## Calculated surface energy and density of states near the Fermi level of films with (110) faces

Below are the surface energy and density of states near the Fermi level of 9 films with (110) faces, obtained from r2SCAN+D3(BJ)-ATM calculations in the unnamed code.

| crystal | crystal structure | film | surface energy (J/m²) | DOS within 0.2 eV of the Fermi level (states/eV per atom) |
|---|---|---|---|---|
| TiAl2Ag(110) | P4/mmm | 10.2 Å | 1.683 | 0.601 |
| HfTaNbC3(110) | I4mm | 9.0 Å | 1.800 | 0.227 |
| PdPt2(110) | I4/mmm | 9.8 Å | 2.208 | 1.637 |
| ZrTiC2(110) | P4/mmm | 20.5 Å | 1.784 | 0.124 |
| Mo(110) | bcc | 11.1 Å | 3.308 | 0.721 |
| IrO2(110) | Pa-3 | 6.9 Å | 2.434 | 0.613 |
| VO2(110) | P4_2/mnm | 6.4 Å | 0.464 | 0.157 |
| TiWSi2Ge2(110) | F222 | 8.2 Å | 2.203 | 0.451 |
| Sc5As4Se(110) | I4/m | 12.1 Å | 1.398 | 0.217 |

Crystals with a higher density of states near the Fermi level tend to have a higher surface energy as well. The trend does not hold for TiAl2Ag(110) relative to HfTaNbC3(110). The density of states near the Fermi level is higher for TiAl2Ag(110) (0.601 states/eV per atom) than for HfTaNbC3(110) (0.227 states/eV per atom), while the surface energy is lower for TiAl2Ag(110) (1.683 J/m²) than for HfTaNbC3(110) (1.800 J/m²). Sc5As4Se(110) and ZrTiC2(110) also break the trend: the density of states near the Fermi level of Sc5As4Se(110) is higher, at 0.217 states/eV per atom compared with 0.124 states/eV per atom, yet its surface energy is lower, at 1.398 J/m² compared with 1.784 J/m². The lowest surface energy, 0.464 J/m², belongs to VO2(110), and the highest, 3.308 J/m², to Mo(110).